Using SIESTA with LDA, we computed the formation energy and mean nearest-neighbour distance of 14 crystals that contain ruthenium. The table gives the values.

```
crystal     structure  formation energy (eV/atom)  mean nearest-neighbour distance (Å)
HfAlIrRu        F-43m                     −0.9805                                 2.68
IrRu          WC type                     −0.0341                                 2.64
NbRu        CsCl type                     −0.1441                                 2.71
ZrRuP           P-62m                     −1.2279                                 2.52
ScZr2Ru3P3       Amm2                     −1.2514                                 2.51
HfRu2PbO6      P4/mmm                     −1.6185                                 2.08
PtRu3           P-6m2                      0.0012                                 2.61
Sc2ZrRu3P3       Amm2                     −1.2823                                 2.50
RuSi2        fluorite                     −0.2507                                 2.43
LiSc2Ru       Heusler                     −0.3903                                 2.76
Sr2ZrRuO6      P4/mcc                     −3.1147                                 2.10
Sr2ZrRuO6      P4/mbm                     −3.1306                                 2.10
RuSe2       CdI2 type                     −0.1731                                 2.48
PtRu          WC type                      0.1211                                 2.68
```

- In most cases, the crystals with the higher formation energy also showed the larger mean nearest-neighbour distance.
- Comparing PtRu3 with LiSc2Ru gave an exception. PtRu3 had a higher formation energy, 0.0012 eV/atom against −0.3903 eV/atom, and still a mean nearest-neighbour distance that was smaller, 2.61 Å against 2.76 Å.
- Another case that did not fit was RuSi2 compared with ZrRuP. With −0.2507 eV/atom, RuSi2 had the higher formation energy of the two (ZrRuP: −1.2279 eV/atom). Its mean nearest-neighbour distance, however, was smaller, with 2.43 Å for RuSi2 and 2.52 Å for ZrRuP.
- The highest formation energy in the table was found for PtRu, at 0.1211 eV/atom. The lowest formation energy was that of Sr2ZrRuO6 (P4/mbm), at −3.1306 eV/atom.

It was not shown by these calculations that all the crystals can be made. Some of them are only on paper.